The table below lists the formation energy and minimum direct gap of 13 crystals that contain hafnium, all calculated with PBE in VASP 6.6.1.

```
crystal                    formation energy (eV/atom)  minimum direct gap (eV)
HfSi2GeO8 (P2/m)                                -2.49                     1.91
K2HfCl6 (Fm-3m)                                 -1.99                     4.10
HfPbO3 (I4/mcm)                                 -2.58                     2.36
Zr3Hf2O10 (C2/m)                                -3.42                     3.61
Y2Hf2InN5 (R-3m)                                -1.39                     1.05
Ba3Hf2SnO9 (P4/mmm)                             -2.98                     2.62
HfGeO4 (P6_3mc)                                 -2.49                     4.49
HfAlN2F (P-6m2)                                 -1.57                     1.89
HfTiS4 (P-4m2)                                  -1.11                     0.36
SrHf2PbO6 (Pmm2)                                -2.98                     3.37
Sr3Zr2HfO9 (P4/mmm)                             -3.31                     3.70
SrHfAl2O6 (P-3m1)                               -2.96                     2.85
BaHfS3 (cubic perovskite)                       -1.83                     1.11
```

The formation energy and the minimum direct gap tend to move in opposite directions: a higher formation energy mostly goes with a smaller minimum direct gap. One case running against this is K2HfCl6, whose formation energy (-1.99 eV/atom) exceeds that of Ba3Hf2SnO9 (-2.98 eV/atom) while its minimum direct gap (4.10 eV) is larger than that of Ba3Hf2SnO9 (2.62 eV). HfGeO4 also departs from the pattern when set against SrHf2PbO6: its formation energy is higher (-2.49 eV/atom against -2.98 eV/atom), yet its minimum direct gap is larger (4.49 eV against 3.37 eV). Averaged over the 8 crystals that contain oxygen, the formation energy is -2.90 eV/atom. For the remaining crystals it is -1.58 eV/atom.